Collected here are the band gap and volume per atom of 7 crystals of space group P-3m1, as obtained from RPBE calculations in VASP.

```json
[
  {"crystal": "TiSiO4", "band gap (eV)": 3.2, "volume per atom (Å³)": 20.92},
  {"crystal": "Al2Ni", "band gap (eV)": 0.0, "volume per atom (Å³)": 14.18},
  {"crystal": "HfW3Mo2N6", "band gap (eV)": 0.0, "volume per atom (Å³)": 10.58},
  {"crystal": "BaMg2P2", "band gap (eV)": 1.2, "volume per atom (Å³)": 26.14},
  {"crystal": "ZrSiO4", "band gap (eV)": 4.0, "volume per atom (Å³)": 23.23},
  {"crystal": "SnSiO4", "band gap (eV)": 1.7, "volume per atom (Å³)": 22.64},
  {"crystal": "Nb4Ru2CN", "band gap (eV)": 0.0, "volume per atom (Å³)": 14.22}
]
```

In most cases, a crystal with a larger band gap also has a larger volume per atom. For TiSiO4 and BaMg2P2 the tendency does not hold. With 3.2 eV, the band gap of TiSiO4 is larger than the 1.2 eV of BaMg2P2, yet its volume per atom, 20.92 Å³, is smaller than 26.14 Å³. Taken on their own, the 3 crystals that contain oxygen give a mean volume per atom of 22.26 Å³, against 16.28 Å³ for the rest.

With RPBE, calculated band gaps tend to fall below the measured values.